What follows is a table of 11 crystals that contain titanium. The volume per atom, density and formation energy in it were calculated at the PBE+D3(BJ) level with GPAW 26.7.0.

| crystal | structure | volume per atom (Å³) | density (g/cm³) | formation energy (eV/atom) |
|---|---|---|---|---|
| TiVCl6 | P-31m | 23.3 | 2.8 | -1.54 |
| ZrTiS4 | P-3m1 | 19.9 | 3.7 | -1.53 |
| ZrTi2SeS5 | P3m1 | 19.7 | 4.0 | -1.44 |
| ZrHfTi2S8 | P3m1 | 19.9 | 4.3 | -1.53 |
| Ti2Re2SeS7 | P3m1 | 17.8 | 6.0 | -0.81 |
| TiWTe2Se2 | P3m1 | 22.5 | 7.9 | -0.54 |
| Ti2Br3Cl3 | Pm | 25.4 | 3.6 | -1.59 |
| TiBr3 | R-3 | 26.5 | 4.5 | -1.45 |
| LiTi3Se6 | P-3m1 | 19.3 | 5.4 | -1.19 |
| ZrHf2TiTe8 | P2/m | 27.5 | 7.6 | -0.80 |
| ZrTiN2Cl2 | Pmm2 | 18.0 | 3.7 | -1.72 |

Volume per atom and formation energy don't seem to be connected in any obvious way here. Among the 4 crystals that contain sulfur, the mean volume per atom is 19.3 Å³. The remaining crystals give 23.2 Å³.